**Films with (110) faces that contain selenium: density of states near the Fermi level, mean nearest-neighbour distance and work function**

The table lists the density of states near the Fermi level, mean nearest-neighbour distance and work function of 16 films with (110) faces that contain selenium, calculated with PBEsol in VASP.

```json
[
  {"crystal": "AgSe(110)", "crystal structure": "zinc blende", "film": "6.2 Å", "DOS within 0.2 eV of the Fermi level (states/eV per atom)": 1.353, "mean nearest-neighbour distance (Å)": 2.49, "work function (eV)": 5.74},
  {"crystal": "Cu2SeO(110)", "crystal structure": "–", "film": "8 Å, O at the surface", "DOS within 0.2 eV of the Fermi level (states/eV per atom)": 0.949, "mean nearest-neighbour distance (Å)": 2.03, "work function (eV)": 5.60},
  {"crystal": "CuSe(110)", "crystal structure": "–", "film": "8 Å, Se at the surface", "DOS within 0.2 eV of the Fermi level (states/eV per atom)": 0.864, "mean nearest-neighbour distance (Å)": 2.29, "work function (eV)": 5.59},
  {"crystal": "Cd2SeS(110)", "crystal structure": "P4/mmm", "film": "8.3 Å", "DOS within 0.2 eV of the Fermi level (states/eV per atom)": 0.134, "mean nearest-neighbour distance (Å)": 2.70, "work function (eV)": 5.08},
  {"crystal": "Cu2TeSe(110)", "crystal structure": "–", "film": "8 Å, Te at the surface", "DOS within 0.2 eV of the Fermi level (states/eV per atom)": 1.049, "mean nearest-neighbour distance (Å)": 2.39, "work function (eV)": 5.04},
  {"crystal": "CdSe(110)", "crystal structure": "rock salt", "film": "8.0 Å", "DOS within 0.2 eV of the Fermi level (states/eV per atom)": 0.077, "mean nearest-neighbour distance (Å)": 2.66, "work function (eV)": 5.02},
  {"crystal": "NiCuSe2S2(110)", "crystal structure": "P2/m", "film": "11.6 Å", "DOS within 0.2 eV of the Fermi level (states/eV per atom)": 0.582, "mean nearest-neighbour distance (Å)": 2.27, "work function (eV)": 5.02},
  {"crystal": "CoNiSe4(110)", "crystal structure": "P2/m", "film": "8.7 Å", "DOS within 0.2 eV of the Fermi level (states/eV per atom)": 0.802, "mean nearest-neighbour distance (Å)": 2.33, "work function (eV)": 4.87},
  {"crystal": "TeSe(110)", "crystal structure": "P4/mmm", "film": "11.6 Å", "DOS within 0.2 eV of the Fermi level (states/eV per atom)": 0.520, "mean nearest-neighbour distance (Å)": 2.87, "work function (eV)": 4.83},
  {"crystal": "CdSnSe2(110)", "crystal structure": "P4/mmm", "film": "11.6 Å", "DOS within 0.2 eV of the Fermi level (states/eV per atom)": 0.191, "mean nearest-neighbour distance (Å)": 2.77, "work function (eV)": 4.29},
  {"crystal": "Ta4SeS(110)", "crystal structure": "P4mm", "film": "7.1 Å", "DOS within 0.2 eV of the Fermi level (states/eV per atom)": 0.767, "mean nearest-neighbour distance (Å)": 2.57, "work function (eV)": 4.18},
  {"crystal": "LuSe(110)", "crystal structure": "rock salt", "film": "9.8 Å", "DOS within 0.2 eV of the Fermi level (states/eV per atom)": 0.703, "mean nearest-neighbour distance (Å)": 2.74, "work function (eV)": 3.40},
  {"crystal": "LaLuSe2(110)", "crystal structure": "–", "film": "8 Å, Lu at the surface", "DOS within 0.2 eV of the Fermi level (states/eV per atom)": 0.662, "mean nearest-neighbour distance (Å)": 2.84, "work function (eV)": 3.39},
  {"crystal": "Lu3Pb2Se5(110)", "crystal structure": "–", "film": "10 Å, Pb at the surface", "DOS within 0.2 eV of the Fermi level (states/eV per atom)": 0.472, "mean nearest-neighbour distance (Å)": 2.78, "work function (eV)": 3.24},
  {"crystal": "LaYSe2(110)", "crystal structure": "–", "film": "8 Å, Y at the surface", "DOS within 0.2 eV of the Fermi level (states/eV per atom)": 0.608, "mean nearest-neighbour distance (Å)": 2.87, "work function (eV)": 3.04},
  {"crystal": "LaSe(110)", "crystal structure": "rock salt", "film": "8.5 Å", "DOS within 0.2 eV of the Fermi level (states/eV per atom)": 0.628, "mean nearest-neighbour distance (Å)": 2.94, "work function (eV)": 2.56}
]
```

AgSe(110) has the largest work function in the table, 5.74 eV, and LaSe(110) the smallest work function, 2.56 eV. Where the work function is larger, the mean nearest-neighbour distance is usually smaller. Compare AgSe(110) and NiCuSe2S2(110): the work function of AgSe(110) is larger (5.74 eV against 5.02 eV), but its mean nearest-neighbour distance is larger (2.49 Å against 2.27 Å). Mean work function: 3.00 eV for the 3 crystals that contain lanthanum, 4.76 eV for the others.